# Point defects in crystals that contain calcium and their calculated change in volume per atom and distance to the site's neighbours

The following table gives the calculated change in volume per atom and distance to the site's neighbours for each of 8 point defects in crystals that contain calcium. All values were obtained with PET-OMAD-S in UPET 0.3.1.

```
crystal    crystal structure                                                               defect  change in volume (%)  mean distance to neighbours (Å)
Sr5Ca3                I4/mmm                                           Zr-doped, cell of 32 atoms                 -2.94                            3.868
CaIn2               P6_3/mmc                                           La-doped, cell of 36 atoms                  0.46                            3.493
CaGaAgSb2               P3m1                                           Lu-doped, cell of 30 atoms                 -1.05                            3.412
CaTl               CsCl type                                                             3.12% Hf                 -0.88                            3.131
CaAu2Ge2              I4/mmm                                           Sb-doped, cell of 25 atoms                  2.36                            2.783
CaHfAs2                 R-3m  W-doped, −0.5% biaxial strain in the (0001) plane, cell of 28 atoms                 -0.66                            2.616
SrCaZn4P4               C2/m                                           Ag-doped, cell of 30 atoms                  0.61                            2.520
Ca2InN                  Cmcm                                                                25% C                  1.89                            2.491
```

Among these crystals, Zr-doped Sr5Ca3 has the largest distance to the site's neighbours and Ca2InN with 25% C the smallest. A larger change in volume per atom is generally accompanied by a smaller distance to the site's neighbours in this table. Consider, as a counterexample, La-doped CaIn2 and CaTl with 3.12% Hf. The change in volume per atom is 0.46 % for La-doped CaIn2 and -0.88 % for CaTl with 3.12% Hf, whereas the distance to the site's neighbours is 3.493 Å and 3.131 Å, so the distance to the site's neighbours of La-doped CaIn2 is larger despite its larger change in volume per atom.